**Density of states near the Fermi level, maximum atomic spin moment, distance to the site's neighbours and change in volume per atom in point defects in crystals that contain cobalt, computed values**

Below are 9 point defects in crystals that contain cobalt. We calculated their density of states near the Fermi level, maximum atomic spin moment, distance to the site's neighbours and change in volume per atom with PBEsol, using VASP.

```
crystal   crystal structure                                            defect  DOS within 0.4 eV of the Fermi level (states/eV per atom)  max. spin moment of an atom (μB)  mean distance to neighbours (Å)  change in volume (%)
AlFeCo2             Heusler                        Mn-doped, cell of 32 atoms                                                        0.4                               2.9                           2.4548                 0.049
Fe3Co4                 I4mm                                             5% Pd                                                        0.9                               2.7                           2.5248                 1.357
CsCoCl3            P6_3/mmc                        Cu-doped, cell of 30 atoms                                                        0.6                               2.5                           2.4311                 0.215
Co2Pd                  Immm                                            10% Ni                                                        1.1                               1.8                           2.5646                −0.080
Co2Ir                 P-3m1  25% Ni, −0.8% biaxial strain in the (0001) plane                                                        1.1                               1.7                           2.5550                −1.351
TaCo4W                P-6m2                                          4.17% Fe                                                        1.4                               1.2                           2.3232                 0.136
Al2CoPt              P4/mmm                        Mn-doped, cell of 32 atoms                                                        0.4                               0.7                           2.4794                −0.024
Ti3AlCo4              Im-3m                        Sn-doped, cell of 32 atoms                                                        0.9                               0.6                           2.5947                 1.664
TaNbCo4               F-43m                        Hf-doped, cell of 24 atoms                                                        1.4                               0.3                           2.8135                 0.758
```

Maximum atomic spin moment and change in volume per atom seem unrelated in this set of crystals. Neither follows the other in a clear way. Of all crystals in the table, Sn-doped Ti3AlCo4 has the largest change in volume per atom (1.664 %). Co2Ir with 25% Ni has the smallest change in volume per atom (−1.351 %).